# Elastic constant C13, elastic constant C44 and mean nearest-neighbour distance, computed for crystals that contain iodine

This table covers 14 crystals that contain iodine. Their elastic constant C13, elastic constant C44 and mean nearest-neighbour distance were calculated with PET-OMAD-S using UPET 0.3.1.

```
crystal              C13 (GPa)  C44 (GPa)  mean nearest-neighbour distance (Å)
Ag2ICl (P3m1)            28.49          3                                 2.62
CsSnI2Br (P4/mmm)         5.14          4                                 3.21
Cs2SnPbI6 (P4/m)          9.42          5                                 3.26
Cs2PbI5Br (I4mm)          8.25          5                                 3.17
Li4AsI (I4/mmm)           8.87          6                                 2.80
SrLi4Se2I2 (P4/mmm)      13.67          8                                 2.68
KAu3IN (P3m1)            11.69          9                                 2.39
Rb2IBrO6 (R3m)           11.03         14                                 2.03
InAg2IN2 (I-4m2)         61.69         15                                 2.33
BaSrAsI (R3m)            16.79         15                                 3.22
CsSr2AsI2 (P-6m2)        12.17         15                                 3.34
Mg2PI (R-3m)             21.43         15                                 2.73
Al2Pt4P3I3 (P3m1)        50.62         24                                 2.47
Ti2IN (P-6m2)            50.65         56                                 2.37
```

A higher elastic constant C44 goes, on the whole, with a higher elastic constant C13. Compared with Ag2ICl, Rb2IBrO6 has a higher elastic constant C44, 14 GPa against 3 GPa. Even so, its elastic constant C13 of 11.03 GPa is lower than that of Ag2ICl, 28.49 GPa. Split by whether they contain nitrogen, the crystals give mean elastic constants C13 of 41.34 GPa for the 3 that do and 16.90 GPa for the others.